For 8 films that contain zinc, the table gives the ionisation energy and band gap as calculated with HSE06@PBE using GPAW 26.7.0. All structures come from an earlier relaxation with PBE.

| crystal | crystal structure | film | ionisation energy (eV) | band gap (eV) |
|---|---|---|---|---|
| MgZnCdTe3(11-20) | P3m1 | 9.1 Å | 5.9 | 2.47 |
| ZnCdHgS3(010) | Cm | 6.1 Å | 6.6 | 2.49 |
| BaZnPF(100) | P4/nmm | 6.3 Å | 4.2 | 1.53 |
| Zn2SeS(11-20) | P3m1 | 5.9 Å | 6.8 | 3.45 |
| ZnHgS2(11-20) | R3m | 6.0 Å | 6.6 | 2.44 |
| SrZnPF(100) | – | 8 Å, Zn at the surface | 4.4 | 2.00 |
| MgZnSeS(11-20) | P3m1 | 12.1 Å | 6.7 | 3.30 |
| ZnTe(110) | – | 9 Å, Te at the surface | 5.7 | 2.53 |

A larger band gap mostly goes with a higher ionisation energy. ZnTe(110) runs against this: its band gap is larger than that of ZnHgS2(11-20) (2.53 eV against 2.44 eV), yet its ionisation energy is lower (5.7 eV against 6.6 eV). For the 4 crystals that contain sulfur, the mean ionisation energy comes to 6.7 eV. For the others it comes to 5.1 eV.